This table holds calculated gap between filled and empty levels and maximum atomic spin moment for 6 point defects in crystals that contain fluorine. The method is LDA, and the program is VASP. All crystal structures had first been relaxed with PBE.

<table>
<tr><th>crystal</th><th>crystal structure</th><th>defect</th><th>gap between filled and empty levels (eV)</th><th>max. spin moment of an atom (μB)</th></tr>
<tr><td>BeF2</td><td>P3_121</td><td>Ga-doped, cell of 27 atoms</td><td>0.565</td><td>0.425</td></tr>
<tr><td>NaAuF4</td><td>I4/mcm</td><td>F vacancy, cell of 23 atoms</td><td>0.523</td><td>0.515</td></tr>
<tr><td>NaTeH6O6F</td><td>R3</td><td>H vacancy (site 1 of 2), cell of 29 atoms</td><td>0.412</td><td>0.552</td></tr>
<tr><td>CdPtF6</td><td>R-3</td><td>Bi-doped, cell of 32 atoms</td><td>0.097</td><td>0.147</td></tr>
<tr><td>PbF2</td><td>fluorite</td><td>Ag-doped, cell of 24 atoms</td><td>0.000</td><td>0.227</td></tr>
<tr><td>RbF</td><td>rock salt</td><td>F vacancy, cell of 31 atoms</td><td>0.000</td><td>0.015</td></tr>
</table>

Crystals with a larger gap between filled and empty levels mostly have a larger maximum atomic spin moment as well. Compare Ga-doped BeF2 with the H vacancy in NaTeH6O6F. With 0.565 eV, Ga-doped BeF2 has the larger gap between filled and empty levels (against 0.412 eV), yet its maximum atomic spin moment of 0.425 μB is smaller than the 0.552 μB of the H vacancy in NaTeH6O6F.